In the following table, 11 crystals that contain molybdenum are compared by their densities of states near the Fermi level. These values come from calculations with r2SCAN in the unnamed plane-wave code. The crystal structures used here had been relaxed beforehand with a different method, PBEsol. It should be said that the mean atomic mass is taken from the formula and not from the calculations.

| crystal | DOS within 0.2 eV of the Fermi level (states/eV per atom) | mean atomic mass (u) |
|---|---|---|
| CoNiCuMo (I-4m2) | 0.72 | 69.3 |
| CuMo (R-3m) | 0.68 | 79.7 |
| TiNi4Mo (C2/m) | 0.62 | 63.1 |
| TiMoN (I-4m2) | 0.49 | 52.6 |
| TaWMo3 (Cm) | 0.44 | 130.5 |
| CrMoSe2C2 (P2/m) | 0.44 | 55.0 |
| Fe2MoB4 (Immm) | 0.40 | 35.8 |
| Ti2WMoSi4 (Pmm2) | 0.38 | 61.0 |
| MoN (P6_3/mmc) | 0.35 | 55.0 |
| CoNiMoSi6 (Imm2) | 0.25 | 42.5 |
| MoSiO5 (Amm2) | 0.16 | 29.1 |

On the whole, the mean atomic mass tends to be higher where the density of states near the Fermi level is higher. TiMoN and Ti2WMoSi4 go against this tendency. TiMoN has the higher density of states near the Fermi level of the two (0.49 states/eV per atom against 0.38 states/eV per atom), but its mean atomic mass (52.6 u) is lower than that of Ti2WMoSi4 (61.0 u). The highest density of states near the Fermi level is found for CoNiCuMo and the lowest for MoSiO5, with values of 0.72 states/eV per atom and 0.16 states/eV per atom.